Listed below are the maximum gap near the Fermi level, substitution energy and maximum atomic spin moment of 9 lithium-doped crystals. The numbers come from calculations with PBE as the method and VASP as the code.

| crystal | crystal structure | defect | max. gap near the Fermi level (eV) | substitution energy (eV) | max. spin moment of an atom (μB) |
|---|---|---|---|---|---|
| SrMgF4 | Cmc2_1 | Li-doped, cell of 24 atoms | 6.8 | 5.3 | 0.210 |
| CaMgF4 | Cmmm | Li-doped, cell of 24 atoms | 6.8 | 5.2 | 0.186 |
| Mg4GeSnO8 | P3m1 | Li-doped, cell of 28 atoms | 2.5 | 4.1 | 0.177 |
| MgGaInO4 | R3m | Li-doped, cell of 28 atoms | 1.8 | 3.7 | 0.172 |
| Zn2Al3InO8 | Cm | Li-doped, cell of 28 atoms | 2.5 | 0.5 | 0.154 |
| Mg4SiGeO8 | P3m1 | Li-doped, cell of 28 atoms | 3.8 | 4.0 | 0.137 |
| MgZnO2 | Pm | Li-doped, cell of 24 atoms | 2.6 | 0.0 | 0.135 |
| CaMg2S3O12 | P6_3/m | Li-doped, cell of 36 atoms | 5.7 | 3.7 | 0.055 |
| MgZnGe2O6 | R3 | Li-doped, cell of 40 atoms | 2.8 | 3.4 | 0.050 |

As a rule, where the maximum atomic spin moment is larger, the substitution energy is higher too. Li-doped Zn2Al3InO8 and Li-doped CaMg2S3O12 go against this tendency: Li-doped Zn2Al3InO8 has the larger maximum atomic spin moment (0.154 μB against 0.055 μB), yet its substitution energy is lower, 0.5 eV against 3.7 eV. Although Li-doped Mg4SiGeO8 (0.137 μB) and Li-doped MgZnO2 (0.135 μB) hardly differ in maximum atomic spin moment, the substitution energy is 4.0 eV for the first and 0.0 eV for the second.